### Crystals of four elements: minimum direct gap and formation energy

The values in this table are calculated minimum direct gap and formation energy for 7 crystals of four elements, obtained with HSE06 as implemented in VASP 6.6.1. Unlike the other columns, the mean atomic mass follows directly from each formula.

| crystal | structure | minimum direct gap (eV) | formation energy (eV/atom) | mean atomic mass (u) |
|---|---|---|---|---|
| ZnInAsSe | R3m | 0.97 | −0.5754 | 83.5 |
| Ba2ZnAsN | P2_1/m | 1.47 | −0.8450 | 85.8 |
| SrTaNO2 | P4mm | 2.72 | −2.4852 | 62.9 |
| Sr2AgAuO4 | C2/m | 3.06 | −1.5398 | 68.0 |
| Mg2ZnCd2S5 | Imm2 | 3.08 | −1.0952 | 49.9 |
| BaZrAl2O6 | R32 | 4.63 | −3.0261 | 37.9 |
| BaHf2PbO6 | Imm2 | 5.15 | −3.1081 | 79.8 |

At −0.5754 eV/atom, the formation energy of ZnInAsSe is the highest in the table. The lowest is that of BaHf2PbO6, at −3.1081 eV/atom. A higher formation energy is, as a rule, accompanied by a smaller minimum direct gap.

The tendency does not hold for Mg2ZnCd2S5 and SrTaNO2. Although the formation energy of Mg2ZnCd2S5, −1.0952 eV/atom, is higher than that of SrTaNO2, −2.4852 eV/atom, its minimum direct gap of 3.08 eV is larger than the 2.72 eV of SrTaNO2. The 4 crystals that contain oxygen have a mean formation energy of −2.5398 eV/atom, the others one of −0.8385 eV/atom. Calculations of this kind do not show whether all of these crystals can be made. Some exist only on paper.